## Sheets that contain selenium: electron affinity and effective electron mass

These 6 sheets that contain selenium are listed with their electron affinity and effective electron mass, which we calculated with PBE in GPAW 26.7.0. Structure relaxation was done first, with PBE+D3(BJ), and the values here build on those structures.

| crystal | form | electron affinity (eV) | electron mass (mₑ) |
|---|---|---|---|
| GeSn2Se6 | 2 layers | 5.4 | 0.3 |
| HfSeS | 2 layers | 5.1 | 0.4 |
| Sn3Se4S2 | single layer | 5.0 | 0.3 |
| Bi2Te2Se | 2 layers | 4.6 | 0.1 |
| InSe | 2 layers | 4.3 | 0.2 |
| WSeS | 2 layers | 3.4 | 0.7 |

Looking at effective electron mass, the range runs from 0.1 mₑ for Bi2Te2Se up to 0.7 mₑ for WSeS. Sorting by effective electron mass does not put the electron affinity in any recognisable order. The 3 crystals that contain sulfur have a mean effective electron mass of 0.5 mₑ. For the others it is 0.2 mₑ.